The table lists the band gap, mean nearest-neighbour distance and formation energy of 6 crystals that contain zinc, calculated with HSE06 in the unnamed code. The mean atomic mass column is derived from the formula, not computed.

| crystal | structure | band gap (eV) | mean atomic mass (u) | mean nearest-neighbour distance (Å) | formation energy (eV/atom) |
|---|---|---|---|---|---|
| Sr2ZnWO6 | I4/m | 4.71 | 52.0 | 2.06 | -2.5020 |
| HfZnN2 | P3m1 | 3.36 | 68.0 | 2.03 | -1.0570 |
| ZnCdSe2 | Cm | 1.82 | 83.9 | 2.52 | -0.8029 |
| MgZnGe2As4 | I-4 | 1.13 | 66.8 | 2.46 | -0.2854 |
| BaZnSi | P6_3/mmc | 0.00 | 76.9 | 2.87 | -0.4178 |
| Sc2Zn4FeGe2 | I4/mmm | 0.00 | 61.4 | 2.63 | -0.3607 |

Where the band gap is larger, the mean nearest-neighbour distance is usually smaller. Not all crystals follow this. Sr2ZnWO6 has a larger band gap than HfZnN2 (4.71 eV against 3.36 eV) but a larger mean nearest-neighbour distance (2.06 Å against 2.03 Å).